For this exercise, the lattice parameter a, lattice parameter b and formation energy of 11 crystals of space group Imma that contain copper were calculated with PBEsol, using the unnamed code, and collected in the table below.

| crystal | a (Å) | b (Å) | formation energy (eV/atom) |
|---|---|---|---|
| NbCoCu | 4.68 | 4.844 | −0.02 |
| TaCoCu | 4.68 | 4.834 | −0.05 |
| AlCuW | 4.76 | 4.944 | −0.10 |
| TiCoCu | 4.64 | 4.788 | −0.16 |
| AlCuMo | 4.75 | 4.976 | −0.17 |
| YCu2 | 4.24 | 6.724 | −0.25 |
| TaAlCu | 4.89 | 5.030 | −0.28 |
| TiAlCu | 4.89 | 5.066 | −0.33 |
| NiCuO4 | 5.51 | 5.714 | −0.43 |
| BaCu2PbTe4 | 6.71 | 6.724 | −0.52 |
| Y2Cu2SeSO2 | 5.39 | 5.411 | −2.06 |

In this set, the lattice parameter a ranged from 4.24 Å for YCu2 to 6.71 Å for BaCu2PbTe4. As a rule, though not without exceptions, the crystals with the larger lattice parameter a were those with the lower formation energy. For AlCuW compared with YCu2, the tendency was reversed. The lattice parameter a was 4.76 Å against 4.24 Å, while the formation energy was −0.10 eV/atom against −0.25 eV/atom, so AlCuW had the larger lattice parameter a and still the higher formation energy.